**Band gap and effective electron mass of sheets that contain oxygen**

Below are 6 sheets that contain oxygen. Their band gap and effective electron mass were calculated using rev-vdW-DF2 as implemented in CP2K 2026.2.

```
crystal           form  band gap (eV)  electron mass (mₑ)
ZrHfO4    single layer          4.512               1.433
V2O5          2 layers          1.512               0.685
MgPbO2        4 layers          1.827               0.636
MoO3      single layer          1.659               0.607
CaZnH4O4  single layer          3.381               0.476
InBrO     single layer          2.165               0.343
```

Knowing the band gap of a crystal here says little about its effective electron mass. At the top end, ZrHfO4 reaches a band gap of 4.512 eV, and at the bottom end V2O5 has 1.512 eV.